Computed change in volume per atom and substitution energy of chlorine-doped crystals

The table below lists change in volume per atom and substitution energy for 14 chlorine-doped crystals. These are calculated values, obtained with MACE-MPA-0+D3(BJ) using MACE.

```
crystal     crystal structure                                                                 defect  change in volume (%)  substitution energy (eV)
Ga3InS4                  P3m1                                             Cl-doped, cell of 32 atoms                -0.332                     -0.43
MnPbI4                   R-3m                                             Cl-doped, cell of 24 atoms                -1.524                     -0.54
ZrHf2TiO8                  Pm                                             Cl-doped, cell of 24 atoms                -2.189                      2.76
TiO2                   P3_121                                             Cl-doped, cell of 27 atoms                 9.316                      2.25
KBr                 CsCl type                                             Cl-doped, cell of 32 atoms                -0.909                     -0.28
GaInSeS                  P3m1                                             Cl-doped, cell of 32 atoms                -0.194                     -0.34
HfS2                CdI2 type     Cl-doped, −3% biaxial strain in the (0001) plane, cell of 27 atoms                 0.928                     -0.67
MoSeS                   P-6m2                                             Cl-doped, cell of 36 atoms                 0.470                      0.14
Sb4Te5Se                 P2/m                                             Cl-doped, cell of 40 atoms                 0.616                     -0.46
LaBr3                  P6_3/m                                             Cl-doped, cell of 24 atoms                -0.741                     -0.41
W3MoTe2Se6               P3m1                                             Cl-doped, cell of 48 atoms                 0.348                     -1.11
Sb2TeSe2                  R3m     Cl-doped, +2% biaxial strain in the (0001) plane, cell of 35 atoms                 0.285                     -0.79
HgO                    P3_221  Cl-doped, −0.75% biaxial strain in the (0001) plane, cell of 24 atoms                 3.325                      0.63
LiCuAg6O4                I222                                             Cl-doped, cell of 24 atoms                 5.130                      0.96
```

- The substitution energy does not say much about the change in volume per atom here. The two do not follow any clear pattern.
- The highest substitution energy in the table belongs to Cl-doped ZrHf2TiO8 (2.76 eV), and the lowest to Cl-doped W3MoTe2Se6 (-1.11 eV).
- Among the crystals, 4 contain oxygen. Their average substitution energy is 1.65 eV, against -0.49 eV for the rest of the table.

All defects here are neutral. Their energies refer to atoms exchanged with the pure elements.